Computed maximum shift of a host atom and outward shift of the neighbours for point defects in crystals that contain magnesium

The table lists the maximum shift of a host atom and outward shift of the neighbours of 12 point defects in crystals that contain magnesium, calculated with PBEsol in VASP.

```
crystal     crystal structure                                             defect  max. shift of a host atom (Å)  mean outward shift of neighbours (Å)
MgSnS2                   Pmmm         S vacancy (next to 6 Mg), cell of 23 atoms                            1.0                                 0.215
Mg3HgTe3S                P3m1                        S vacancy, cell of 31 atoms                            0.6                                -0.056
MgZnW2O8                   P2   Mg-on-W antisite (site 1 of 2), cell of 24 atoms                            0.2                                 0.121
RbMgBO3              P6_3/mmc                       Rb vacancy, cell of 35 atoms                            0.1                                -0.054
Mg3AlPt2                Fd-3m                       Mg vacancy, cell of 23 atoms                            0.1                                -0.029
Mg2CdHgTe4                 Pm         Mg vacancy (site 2 of 2), cell of 31 atoms                            0.3                                -0.289
Mg10InAs                 Amm2  As-on-Mg antisite (site 1 of 7), cell of 36 atoms                            1.3                                -0.058
MgCuSn           half-Heusler                       Cu vacancy, cell of 23 atoms                            0.2                                -0.030
Mg3Zn3Se5O                 R3         Zn vacancy (site 2 of 3), cell of 23 atoms                            0.4                                 0.444
YMg2                 P6_3/mmc   Y-on-Mg antisite (site 2 of 2), cell of 36 atoms                            0.1                                 0.078
MgAl2S4                  Pnma                Al-on-Mg antisite, cell of 28 atoms                            0.1                                -0.065
MgZn3O4                  Amm2                Zn-on-Mg antisite, cell of 32 atoms                            0.0                                 0.010
```

The outward shift of the neighbours was largest for the Zn vacancy in Mg3Zn3Se5O, with 0.444 Å, and smallest for the Mg vacancy in Mg2CdHgTe4, with -0.289 Å. No clear relation between the outward shift of the neighbours and the maximum shift of a host atom appeared in this table.